Calculated quantities: lattice parameter a, density and density of states near the Fermi level. Set: 19 crystals of the Cu3Au type. Method: MS2. Program: VASP.

| crystal | a (Å) | density (g/cm³) | DOS within 0.2 eV of the Fermi level (states/eV per atom) |
|---|---|---|---|
| Ni3P | 3.441 | 8.44 | 1.02 |
| Ni3Si | 3.452 | 8.24 | 0.55 |
| MnNi3 | 3.522 | 8.78 | 0.46 |
| TaCo3 | 3.587 | 12.87 | 0.57 |
| Ni3Pt | 3.600 | 13.21 | 1.11 |
| Cu3Pt | 3.654 | 13.13 | 0.49 |
| CrIr3 | 3.777 | 19.37 | 0.66 |
| VIr3 | 3.791 | 19.13 | 0.48 |
| Ir3W | 3.845 | 22.22 | 0.67 |
| TaRu3 | 3.864 | 13.94 | 1.08 |
| MnPt3 | 3.872 | 18.32 | 0.72 |
| TaIr3 | 3.877 | 21.58 | 0.32 |
| Pt3Sn | 3.992 | 18.38 | 0.30 |
| Nb3Si | 4.045 | 7.70 | 0.98 |
| Ag3Au | 4.062 | 12.90 | 0.26 |
| TaAg3 | 4.100 | 12.15 | 1.74 |
| Ti3Sn | 4.134 | 6.17 | 1.26 |
| Nb3Sn | 4.208 | 8.86 | 0.98 |
| Mg3Sn | 4.454 | 3.60 | 0.39 |

Sorting the entries by lattice parameter a does not produce any recognizable order in density. Averaged over the 4 crystals that contain nickel, the lattice parameter a is 3.504 Å. Averaged over the rest, it is 3.951 Å.

The lattice parameter a is almost equal for TaRu3 (3.864 Å) and TaIr3 (3.877 Å). The density, however, differs clearly: 13.94 g/cm³ against 21.58 g/cm³. Lattice parameter a ranges from 3.441 Å for Ni3P to 4.454 Å for Mg3Sn.